Table of maximum zone-centre phonon frequency without LO shift, Debye temperature and electronic permittivity for crystals that contain nitrogen

Here we collect 10 crystals that contain nitrogen. For each, the maximum zone-centre phonon frequency without LO shift, Debye temperature and electronic permittivity were calculated with PBEsol, using VASP 6.6.1.

```
crystal,structure,"max. phonon at Γ, no LO shift (cm⁻¹)",elastic Debye temperature (K),electronic relative permittivity
YScIn2N4,R-3m,578.30,533.1,9.03
LuScIn2N4,P2/m,591.63,500.8,9.11
Y2ScGaN4,R-3m,601.60,551.3,10.39
YGa2N3,I-4m2,644.83,351.3,6.96
YScAl2N4,C2/m,665.03,743.1,8.18
Sc2AlGaN4,P3m1,739.34,569.5,6.19
InBN2,I-42d,823.71,671.4,7.06
HfSi3Ge2N8,C2,936.47,605.2,5.83
AlNO4,I-4,941.32,477.0,2.74
AlNO4,P2_1,1064.98,442.6,2.73
```

Crystals with a higher electronic permittivity mostly have a lower maximum zone-centre phonon frequency without LO shift, although this is a tendency rather than a strict rule. Not every pair follows this. Although Y2ScGaN4 has a higher electronic permittivity than YScIn2N4 (10.39 against 9.03), its maximum zone-centre phonon frequency without LO shift is higher (601.60 cm⁻¹ against 578.30 cm⁻¹). If we separate out the 5 crystals that contain scandium, their maximum zone-centre phonon frequency without LO shift averages 635.18 cm⁻¹. For the rest, the average is 882.26 cm⁻¹. For the maximum zone-centre phonon frequency without LO shift, the two extremes are AlNO4 (P2_1), at 1064.98 cm⁻¹, and YScIn2N4, at 578.30 cm⁻¹.